## Crystals of space group P4mm: density of states near the Fermi level and net spin moment per atom

Calculated quantities: density of states near the Fermi level and net spin moment per atom. Set: 12 crystals of space group P4mm. Method: r2SCAN+rVV10. Program: VASP. Structural relaxation was performed separately, with PBEsol. The column for mean atomic mass is derived from the composition alone.

```
crystal      DOS within 0.2 eV of the Fermi level (states/eV per atom)  net moment per atom (μB)  mean atomic mass (u)
MnFePdPt                                                          0.55                      1.97                 103.1
MnFe2Pd5Pt2                                                       0.76                      1.24                 108.9
MnCdCoSi                                                          0.36                      0.69                  63.6
AlCoNiCu                                                          0.66                      0.48                  52.0
Mg2ZnCuO4                                                         0.13                      0.13                  30.2
CoNiSb2O6                                                         0.28                      0.14                  45.7
MnFeNiPt                                                          0.57                      1.96                  91.1
Fe2Co3Ag3                                                         0.63                      1.42                  76.5
Fe4SbAs                                                           0.71                      1.69                  70.0
MnFeNi3Pd3                                                        0.51                      1.26                  75.8
MnFe2Co5Pt2                                                       0.58                      1.89                  85.1
MnFe2Ni5Pt2                                                       0.95                      1.37                  85.0
```

On the whole, mean atomic mass follows net spin moment per atom. Entries with a larger net spin moment per atom mostly show a higher mean atomic mass. Compare Fe4SbAs (net spin moment per atom 1.69 μB, mean atomic mass 70.0 u) with MnFe2Pd5Pt2 (net spin moment per atom 1.24 μB, mean atomic mass 108.9 u). Here the crystal with the larger net spin moment per atom has the lower mean atomic mass. Of all entries, MnFePdPt has the largest net spin moment per atom, 1.97 μB, and Mg2ZnCuO4 the smallest, 0.13 μB. MnFe2Pd5Pt2 and MnFeNi3Pd3 have nearly the same net spin moment per atom (1.24 μB and 1.26 μB) but clearly different mean atomic masses (108.9 u and 75.8 u). Whether each of these crystals can actually be made is not determined by such calculations. Some are known only on paper.